We report the distance to the site's neighbours, gap between filled and empty levels, change in volume per atom and maximum atomic spin moment of 10 antimony-doped crystals that contain tellurium. Each value was calculated with PBEsol, as implemented in the unnamed plane-wave code.

| crystal | crystal structure | defect | mean distance to neighbours (Å) | gap between filled and empty levels (eV) | change in volume (%) | max. spin moment of an atom (μB) |
|---|---|---|---|---|---|---|
| BaTe | rock salt | Sb-doped, cell of 32 atoms | 3.483 | 0.000 | 0.067 | 0.407 |
| Sr5TeSe4 | I4/m | Sb-doped, cell of 40 atoms | 3.244 | 0.000 | 1.130 | 0.435 |
| ZnCdTe2 | Cm | Sb-doped, cell of 32 atoms | 3.037 | 0.114 | 2.221 | 0.271 |
| MgZn3Te4 | Pmm2 | Sb-doped, cell of 32 atoms | 3.013 | 0.045 | 2.729 | 0.247 |
| CsGdCdTe3 | Cmcm | Sb-doped, cell of 36 atoms | 2.999 | 0.000 | −0.380 | 6.906 |
| Zn4CdTe4Se | Imm2 | Sb-doped, cell of 50 atoms | 2.947 | 0.143 | 0.857 | 0.297 |
| Mg2AlAgTe4 | I-42m | Sb-doped, cell of 40 atoms | 2.733 | 0.087 | 0.076 | 0.213 |
| MnCd3Te4 | Pmm2 | Sb-doped, cell of 32 atoms | 2.722 | 0.000 | −0.512 | 4.093 |
| MnCdTeSe | Cm | Sb-doped, cell of 32 atoms | 2.700 | 0.000 | 0.884 | 3.957 |
| Ga2TeS2 | I4_1md | Sb-doped, cell of 40 atoms | 2.623 | 0.598 | −0.215 | 0.348 |

Crystals with a larger gap between filled and empty levels tend to have a smaller maximum atomic spin moment. Sb-doped Ga2TeS2 departs from this trend. Its gap between filled and empty levels is larger than that of Sb-doped MgZn3Te4 (0.598 eV against 0.045 eV), yet its maximum atomic spin moment is larger (0.348 μB against 0.247 μB).